### Calculated distance to the site's neighbours and change in volume per atom for point defects in crystals that contain molybdenum

The values in the following table, the distance to the site's neighbours and change in volume per atom of 10 point defects in crystals that contain molybdenum, were obtained from PBE calculations in Quantum ESPRESSO.

```
crystal  crystal structure                                              defect  mean distance to neighbours (Å)  change in volume (%)
Al10WMo               P312                          Zn-doped, cell of 36 atoms                             2.80                  0.02
TaMo                  Cmmm                                            12.5% Mn                             2.76                 -1.61
Mo                     bcc                                            12.5% Re                             2.73                 -0.64
WMo2Si6               C222                                            16.7% Al                             2.66                  1.96
MoP                WC type  5.56% Se, −0.8% biaxial strain in the (0001) plane                             2.51                  0.38
TiMoN2                P3m1                                             6.25% O                             2.22                  0.21
CrMoN2            P6_3/mmc                                              25% Ti                             2.14                 -0.60
TiMoN                I-4m2      10% C, +0.8% biaxial strain in the (001) plane                             2.11                  0.69
MoSiC2                 R3m                           B-doped, cell of 28 atoms                             1.98                  1.16
CrMoB4                R-3m                                             12.5% P                             1.93                  9.65
```

The distance to the site's neighbours and the change in volume per atom largely run against each other: a larger distance to the site's neighbours usually comes with a smaller change in volume per atom. One exception is WMo2Si6 with 16.7% Al, which has a larger distance to the site's neighbours than CrMoN2 with 25% Ti (2.66 Å against 2.14 Å) but a larger change in volume per atom (1.96 % against -0.60 %).

The same departure appears when Zn-doped Al10WMo is set against Mo with 12.5% Re, since Zn-doped Al10WMo has the larger distance to the site's neighbours of the two (2.80 Å versus 2.73 Å) while its change in volume per atom is larger, at 0.02 % as opposed to -0.64 %. The largest change in volume per atom belongs to CrMoB4 with 12.5% P (9.65 %) and the smallest to TaMo with 12.5% Mn (-1.61 %).